Comparing densities of states near the Fermi level across crystals of three elements

For 19 crystals of three elements, we compute the densities of states near the Fermi level with r2SCAN, using GPAW, and collect the results in the table below. We obtain the mean atomic mass from the formula, not from the calculations.

```json
[
  {"crystal": "Si3Sn6Pb", "structure": "Cm", "DOS within 0.2 eV of the Fermi level (states/eV per atom)": 0.017, "mean atomic mass (u)": 100},
  {"crystal": "Hg3Te2Se", "structure": "C222", "DOS within 0.2 eV of the Fermi level (states/eV per atom)": 0.023, "mean atomic mass (u)": 156},
  {"crystal": "TaVN2", "structure": "P-6m2", "DOS within 0.2 eV of the Fermi level (states/eV per atom)": 0.063, "mean atomic mass (u)": 65},
  {"crystal": "LiCu2Sb2", "structure": "I4/mmm", "DOS within 0.2 eV of the Fermi level (states/eV per atom)": 0.215, "mean atomic mass (u)": 76},
  {"crystal": "In2PTe", "structure": "Imma", "DOS within 0.2 eV of the Fermi level (states/eV per atom)": 0.222, "mean atomic mass (u)": 97},
  {"crystal": "HfTiSi2", "structure": "P2_1/m", "DOS within 0.2 eV of the Fermi level (states/eV per atom)": 0.249, "mean atomic mass (u)": 71},
  {"crystal": "CuAg2Sn", "structure": "Pmmn", "DOS within 0.2 eV of the Fermi level (states/eV per atom)": 0.275, "mean atomic mass (u)": 99},
  {"crystal": "Cu2SnO4", "structure": "I-42m", "DOS within 0.2 eV of the Fermi level (states/eV per atom)": 0.321, "mean atomic mass (u)": 44},
  {"crystal": "VMoSi4", "structure": "C2/m", "DOS within 0.2 eV of the Fermi level (states/eV per atom)": 0.334, "mean atomic mass (u)": 43},
  {"crystal": "Hf3Ta3C4", "structure": "P3m1", "DOS within 0.2 eV of the Fermi level (states/eV per atom)": 0.407, "mean atomic mass (u)": 113},
  {"crystal": "InAu2Sb3", "structure": "Imm2", "DOS within 0.2 eV of the Fermi level (states/eV per atom)": 0.418, "mean atomic mass (u)": 146},
  {"crystal": "GaInTe2", "structure": "R-3m", "DOS within 0.2 eV of the Fermi level (states/eV per atom)": 0.429, "mean atomic mass (u)": 110},
  {"crystal": "HfPtSi2", "structure": "Pmc2_1", "DOS within 0.2 eV of the Fermi level (states/eV per atom)": 0.443, "mean atomic mass (u)": 107},
  {"crystal": "Pd6GeBi", "structure": "R-3m", "DOS within 0.2 eV of the Fermi level (states/eV per atom)": 0.503, "mean atomic mass (u)": 115},
  {"crystal": "W4MoN5", "structure": "Cm", "DOS within 0.2 eV of the Fermi level (states/eV per atom)": 0.510, "mean atomic mass (u)": 90},
  {"crystal": "AlW3Mo4", "structure": "P2", "DOS within 0.2 eV of the Fermi level (states/eV per atom)": 0.515, "mean atomic mass (u)": 120},
  {"crystal": "Ti2VSi3", "structure": "Amm2", "DOS within 0.2 eV of the Fermi level (states/eV per atom)": 0.551, "mean atomic mass (u)": 38},
  {"crystal": "Ti2Al5Ag", "structure": "P2", "DOS within 0.2 eV of the Fermi level (states/eV per atom)": 0.581, "mean atomic mass (u)": 42},
  {"crystal": "VPbS3", "structure": "cubic perovskite", "DOS within 0.2 eV of the Fermi level (states/eV per atom)": 0.595, "mean atomic mass (u)": 71}
]
```

The density of states near the Fermi level does not follow the mean atomic mass in any clear way here. VPbS3 has the highest density of states near the Fermi level in the table (0.595 states/eV per atom), and Si3Sn6Pb has the lowest density of states near the Fermi level (0.017 states/eV per atom). The mean atomic mass is almost the same for Si3Sn6Pb (100 u) and CuAg2Sn (99 u). Their densities of states near the Fermi level, 0.017 states/eV per atom and 0.275 states/eV per atom, are clearly different.